# Computed values of density, volume per atom and formation energy for crystals of space group Cmmm

For 13 crystals of space group Cmmm, the density, volume per atom and formation energy were obtained from PBE calculations carried out with the unnamed code, and the results are collected in the following table. The mean atomic mass given in the table is derived from the composition rather than from the calculations.

```
crystal     mean atomic mass (u)  density (g/cm³)  volume per atom (Å³)  formation energy (eV/atom)
TiSiO4                        23             4.14                   9.3                     -2.7506
V3WO8                         39             6.14                  10.5                     -2.2773
ReMoO6                        47             5.24                  15.0                     -1.7586
SrCa2Pd3O6                    49             5.95                  13.5                     -1.5909
TaNbO4                        56             7.79                  12.0                     -2.5439
BiSbS2O2                      71             6.04                  19.6                     -0.4491
Zr2Hf2CN3                     74            10.12                  12.2                     -1.5561
BiSbSe2O2                     87             6.66                  21.7                     -0.4504
Al6CoIr5                      98            12.18                  13.4                     -0.8767
BiSbTe2O2                    103             6.97                  24.5                     -0.4778
Pd2Pt                        136            14.69                  15.4                     -0.0206
La4BiSb                      148             7.28                  33.7                     -0.8308
Ta2Ag                        157            14.47                  18.0                      0.3001
```

A higher mean atomic mass is usually accompanied by a higher formation energy in this table. Not every crystal fits. Al6CoIr5 has a higher mean atomic mass than BiSbS2O2 (98 u against 71 u), but a lower formation energy (-0.8767 eV/atom against -0.4491 eV/atom). Among the crystals in the table, Ta2Ag has the highest formation energy, at 0.3001 eV/atom, while TiSiO4 has the lowest, at -2.7506 eV/atom.

Calculations of this kind do not show whether all of these crystals can be made, and some of them exist only on paper.